Below are the volumes per atom of 13 crystals that contain oxygen. The calculations used PBEsol as implemented in ABINIT. The column for mean atomic mass comes from the formula, not from the calculations.

```
crystal            mean atomic mass (u)  volume per atom (Å³)
BiO (R3m)                           112                 20.87
PbO (Pbcm)                          112                 19.89
SiO2 (P4_12_12)                      20                 14.99
CeO (rock salt)                      78                 14.99
PbO2 (fluorite)                      80                 12.69
TbO2 (fluorite)                      64                 12.49
SnO2 (rutile)                        50                 12.14
Ti2O (CdI2 type)                     37                 11.93
CuO (P4_2/mmc)                       40                 10.68
CoO (zinc blende)                    37                 10.63
CuO (WC type)                        40                  9.22
CoO (rock salt)                      37                  9.09
CO2 (I-42d)                          15                  7.59
```

The volume per atom and the mean atomic mass tend to rise together: a larger volume per atom usually comes with a higher mean atomic mass. The tendency does not hold for SiO2 and CuO (P4_2/mmc). Although SiO2 has a larger volume per atom (14.99 Å³ against 10.68 Å³), its mean atomic mass of 20 u is lower than the 40 u of CuO (P4_2/mmc). Likewise, the mean atomic mass of Ti2O is lower than that of CuO (WC type) (37 u against 40 u), even though Ti2O has the larger volume per atom, 11.93 Å³ against 9.22 Å³.